Shear modulus and volume per atom across a set of crystals that contain rhodium

The values in this table were calculated, not taken from elsewhere: shear modulus and volume per atom for 14 crystals that contain rhodium, from PET-OMat-S runs in UPET.

\begin{tabular}{lrr}
\hline
crystal & shear modulus (GPa) & volume per atom (Å³) \\
\hline
SmInRh2Bi (I4mm) & 15.98 & 23.01 \\
MgRhGe3 (I4mm) & 14.24 & 18.73 \\
Al4CuRh (P4/mmm) & 44.82 & 16.73 \\
TiAl2Rh (R-3m) & 40.31 & 15.49 \\
Al5NiRh2 (Pmm2) & 60.42 & 14.19 \\
Ti2Al2CoNiRh2 (Cmmm) & 59.83 & 13.59 \\
PrRh3C2 (P6/mmm) & 87.69 & 13.20 \\
Al8CoNiRh2Ru4 (Cmmm) & 102.05 & 13.18 \\
NbCo2Rh (P4/mmm) & 124.95 & 13.07 \\
MnCrCoRh (P4/nmm) & 72.69 & 12.87 \\
CoRh (P4/nmm) & 115.87 & 12.59 \\
Co3RhRu2 (P3m1) & 122.18 & 12.56 \\
Al4Ni3Rh (P4/mmm) & 61.86 & 12.46 \\
Co2NiRh (P4/mmm) & 98.41 & 11.75 \\
\hline
\end{tabular}

- The shear modulus ranged from 14.24 GPa for MgRhGe3 up to 124.95 GPa for NbCo2Rh.
- There was a general tendency for a higher shear modulus to go with a smaller volume per atom.
- One exception was Al8CoNiRh2Ru4: its shear modulus was higher than that of Al4Ni3Rh (102.05 GPa against 61.86 GPa), yet its volume per atom was larger (13.18 Å³ against 12.46 Å³).
- I split the table into the 7 crystals that contain cobalt and the remainder. The mean shear modulus was 99.43 GPa for the first group and 46.47 GPa for the second.